Table of transverse speed of sound and c-axis phonon-limited resistivity at 300 K for crystals that contain carbon

Below are transverse speed of sound and c-axis phonon-limited resistivity at 300 K of 13 crystals that contain carbon. We calculated them with the unnamed code at the r2SCAN level.

| crystal | transverse speed of sound (km/s) | c-axis phonon-limited resistivity at 300 K (μΩ cm) |
|---|---|---|
| WMoC (R3m) | 3.24 | 18 |
| Nb2C (CdI2 type) | 3.66 | 20 |
| HfTiCN (P3m1) | 3.94 | 24 |
| TaW2C3 (P-6m2) | 3.98 | 105 |
| HfTiCO (P4/mmm) | 4.03 | 30 |
| HfTa2C3 (P-3m1) | 4.06 | 21 |
| Mo2GeC (P-6m2) | 4.13 | 15 |
| NbC (NiAs type) | 4.16 | 21 |
| Ta2NbCN2 (P-6m2) | 4.17 | 98 |
| VWC2 (P-6m2) | 4.28 | 161 |
| TaVC2 (P-3m1) | 4.29 | 20 |
| HfTiC2 (P4/mmm) | 4.57 | 17 |
| HfTiCN (P4/mmm) | 4.61 | 16 |

Of all entries, HfTiCN (P4/mmm) has the highest transverse speed of sound, 4.61 km/s. WMoC has the lowest one, 3.24 km/s. Sorting by transverse speed of sound does not bring any clear order into the c-axis phonon-limited resistivity at 300 K. Mo2GeC and Ta2NbCN2 have nearly the same transverse speed of sound, 4.13 km/s and 4.17 km/s. Their c-axis phonon-limited resistivity at 300 K differs clearly: 15 μΩ cm against 98 μΩ cm.